Given below: mean nearest-neighbour distance, electron affinity, surface energy and band gap of 17 films with (001) faces that contain oxygen. All values were calculated with r2SCAN, using the unnamed plane-wave code.

```
crystal          crystal structure    film  mean nearest-neighbour distance (Å)  electron affinity (eV)  surface energy (J/m²)  band gap (eV)
AuO(001)                      C2/c   5.1 Å                                1.960                   6.016                   1.14            0.3
NbNiO4(001)                   P2/c   9.9 Å                                1.860                   6.984                   1.19            0.6
AgIO4(001)                  I4_1/a  11.7 Å                                1.904                   6.686                   0.28            0.7
LaBiO4(001)                   C2/c   8.3 Å                                2.128                   4.742                   1.04            1.2
Ag2SeO4(001)                  Fddd   9.4 Å                                1.863                   5.325                   0.38            1.3
Ba2CuP2O8(001)                C2/m  19.8 Å                                1.735                   4.121                   0.37            1.3
GeSnO4(001)                 P2_1/c   5.1 Å                                1.854                   6.022                   1.49            1.6
Ge2SnO6(001)                  C2/c   7.9 Å                                1.802                   5.854                   1.53            1.6
In2WO6(001)               P4_2/mnm   9.6 Å                                1.959                   3.115                   1.36            2.0
Al2Ga2GeO8(001)               C2/m  22.9 Å                                1.825                   4.801                   1.61            2.2
ZnSnO3(001)                   C2/m   5.9 Å                                1.929                   5.361                   0.83            2.5
KAgSiO3(001)                  C2/c   7.5 Å                                1.876                   2.665                   0.25            2.7
NbGaO4(001)                   P2/c   4.9 Å                                1.855                   4.238                   1.24            3.1
TiO2(001)                     Pnma  18.0 Å                                1.829                   3.815                   0.85            3.1
TaInO4(001)                   P2/c  10.3 Å                                1.937                   3.687                   1.53            3.3
ZnMoO4(001)                   P2/c   4.9 Å                                1.788                   4.463                   0.54            3.7
BaMoO4(001)                 I4_1/a  12.6 Å                                1.930                   2.752                   0.43            4.4
```

The electron affinity tends to be smaller where the band gap is larger. ZnSnO3(001) and Ba2CuP2O8(001) go against this. ZnSnO3(001) has the larger band gap (2.5 eV against 1.3 eV), yet its electron affinity is larger: 5.361 eV against 4.121 eV. BaMoO4(001) has the largest band gap in the table, 4.4 eV, and AuO(001) the smallest, 0.3 eV.